**Data set on crystals that contain phosphorus: volume per atom and longitudinal speed of sound**

This section reports the volume per atom and longitudinal speed of sound of 21 crystals that contain phosphorus. The values were calculated with SevenNet 0.13.0, using SevenNet-0.

| crystal | structure | volume per atom (Å³) | longitudinal speed of sound (km/s) |
|---|---|---|---|
| GaIn3Sb2P2 | R3m | 29.62 | 3.5 |
| In8As5P3 | Pm | 28.23 | 3.8 |
| Al2Ga2Sb3P | Pm | 27.47 | 4.1 |
| Al3In3SbAs4P | Cm | 26.85 | 4.3 |
| Al2In3As4P | Imm2 | 26.29 | 4.3 |
| Al2In3As2P3 | Cm | 24.98 | 4.8 |
| AlGa3In6P10 | C2 | 23.99 | 4.8 |
| Al5As4P | I-4 | 22.94 | 6.1 |
| Al3GaAs2P2 | Pm | 22.18 | 6.0 |
| Al3GaIn2P5N | P31m | 20.38 | 5.7 |
| Si2P2S | Cmc2_1 | 20.14 | 5.2 |
| LuScPCl | R3m | 19.77 | 3.4 |
| KP2 | cubic Laves | 19.14 | 6.5 |
| Li3LaAsP | P3m1 | 18.80 | 5.1 |
| Al4As3P | Pm-3m | 18.06 | 5.7 |
| Sr2Ti2P2OF2 | I4/mmm | 16.49 | 5.6 |
| Al4SbPN2 | P3m1 | 15.88 | 5.3 |
| GaBP2 | R3m | 15.63 | 6.3 |
| MoP | WC type | 14.60 | 6.7 |
| BP | zinc blende | 11.64 | 9.6 |
| AsP2N5 | Cm | 10.35 | 7.1 |

When the crystals are compared in pairs, the one with the higher longitudinal speed of sound usually has the smaller volume per atom. This does not hold for Al2In3As2P3 compared with LuScPCl. With a higher longitudinal speed of sound, 4.8 km/s versus 3.4 km/s, Al2In3As2P3 nonetheless has a larger volume per atom, 24.98 Å³ versus 19.77 Å³. Of the crystals listed, BP has the highest longitudinal speed of sound, 9.6 km/s, and LuScPCl has the lowest longitudinal speed of sound, 3.4 km/s. A mean longitudinal speed of sound of 4.5 km/s is obtained for the 7 crystals that contain indium, compared with 5.9 km/s for the others.